Listed below are 7 crystals of space group P-43m with their formation energy, lattice parameter a, Poisson's ratio and density. All values were computed with PET-OMat-S+D3(BJ) using UPET.

\begin{tabular}{lrrrr}
\hline
crystal & formation energy (eV/atom) & a (Å) & Poisson's ratio & density (g/cm³) \\
\hline
Si3SnC4 & 0.03 & 4.5186 & 0.18 & 4.5 \\
GaIn3Sb4 & -0.04 & 6.4432 & 0.31 & 5.6 \\
Zn4Te3Se & -0.44 & 5.9841 & 0.32 & 5.6 \\
Hg4Te3Se & -0.10 & 6.4638 & 0.36 & 7.8 \\
Hg4TeSe3 & -0.13 & 6.2772 & 0.36 & 7.8 \\
Cd4Te3Se & -0.39 & 6.4251 & 0.37 & 5.7 \\
Hg4TeS3 & -0.15 & 6.0842 & 0.38 & 7.6 \\
\hline
\end{tabular}

A higher density generally goes with a higher Poisson's ratio. Compare Hg4Te3Se and Cd4Te3Se. The density is higher for Hg4Te3Se (7.8 g/cm³) than for Cd4Te3Se (5.7 g/cm³), while the Poisson's ratio is lower for Hg4Te3Se (0.36) than for Cd4Te3Se (0.37).